Calculated band gap and mean nearest-neighbour distance of crystals of space group C222

The table covers 12 crystals of space group C222. Its columns give the band gap and mean nearest-neighbour distance, as calculated with LDA in CP2K.

| crystal | band gap (eV) | mean nearest-neighbour distance (Å) |
|---|---|---|
| In6SbAsP4 | 0.00 | 2.568 |
| Y2Sc5InN8 | 0.32 | 2.223 |
| TiMo2Si6 | 0.00 | 2.494 |
| ZrTi3Si8 | 0.00 | 2.521 |
| GeC2O6 | 4.89 | 1.411 |
| GaInSb2 | 0.00 | 2.864 |
| TiSi2O6 | 4.25 | 1.628 |
| Al5InAs6 | 1.49 | 2.451 |
| Si2SnO6 | 3.61 | 1.637 |
| AlGaIn4As2P4 | 0.61 | 2.467 |
| TiGe2O6 | 4.26 | 1.720 |
| Ti2GeO6 | 3.74 | 1.747 |

Crystals with a larger band gap mostly have a smaller mean nearest-neighbour distance. Al5InAs6 goes against this tendency when set beside Y2Sc5InN8. Its band gap is larger (1.49 eV against 0.32 eV). Its mean nearest-neighbour distance is larger (2.451 Å against 2.223 Å). The mean nearest-neighbour distance of GaInSb2 is 2.864 Å. This is the largest value in the table. The mean nearest-neighbour distance of GeC2O6 is the smallest, at 1.411 Å.